Values of Poisson's ratio and shear modulus for a set of crystals that contain zirconium

Below are the Poisson's ratio and shear modulus of 6 crystals that contain zirconium, all calculated with LAK in VASP.

| crystal | Poisson's ratio | shear modulus (GPa) |
|---|---|---|
| ZrGeO3 (cubic perovskite) | 0.3084 | 72 |
| ZrSnO3 (cubic perovskite) | 0.2922 | 77 |
| ZrO2 (fluorite) | 0.3061 | 110 |
| PbZrO3 (cubic perovskite) | 0.2812 | 84 |
| Zr3GeO8 (P-43m) | 0.3170 | 95 |
| SrZrO3 (cubic perovskite) | 0.2555 | 95 |

The highest Poisson's ratio belongs to Zr3GeO8 (0.3170), while SrZrO3 has the lowest (0.2555). No clear link shows up between the shear modulus and the Poisson's ratio in this set.